## Values of surface energy and mean nearest-neighbour distance for films with (11-20) faces

Below are 14 films with (11-20) faces. Their surface energy and mean nearest-neighbour distance come from calculations with r2SCAN, run in the unnamed code.

```
crystal          crystal structure    film  surface energy (J/m²)  mean nearest-neighbour distance (Å)
MnNiF6(11-20)                  R-3  12.4 Å                   1.15                                1.814
TiO2(11-20)                 P6_222   9.5 Å                   0.70                                1.817
GaAlN2(11-20)                  R3m   7.8 Å                   2.27                                1.854
GaBiTeO6(11-20)               P312   7.8 Å                   1.19                                1.924
LiTiO2(11-20)                 R-3m   8.6 Å                   1.67                                1.952
HfTiCN(11-20)                  R3m   6.3 Å                   3.27                                2.027
Nb4C3(11-20)                  R-3m   4.7 Å                   3.18                                2.066
NbN(11-20)                 WC type   8.8 Å                   3.20                                2.155
Ta2BP(11-20)                  R-3m   5.0 Å                   2.58                                2.291
CaClF(11-20)              P6_3/mmc   3.9 Å                   0.43                                2.375
Al5As3P2(11-20)                R3m   8.0 Å                   0.90                                2.380
ZnCu(11-20)                   R-3m   7.9 Å                   1.43                                2.494
MgSe(11-20)               wurtzite   4.2 Å                   0.45                                2.498
TiAl4(11-20)                  R-3m   7.3 Å                   1.26                                2.732
```

Of all the crystals here, HfTiCN(11-20) has the highest surface energy, with 3.27 J/m². The lowest surface energy is found for CaClF(11-20), with 0.43 J/m². The surface energy does not follow the mean nearest-neighbour distance in any obvious way. Neither one rises or falls with the other across the table. Averaged over the 3 crystals that contain nitrogen, the surface energy is 2.91 J/m². Averaged over all other crystals, it is 1.36 J/m².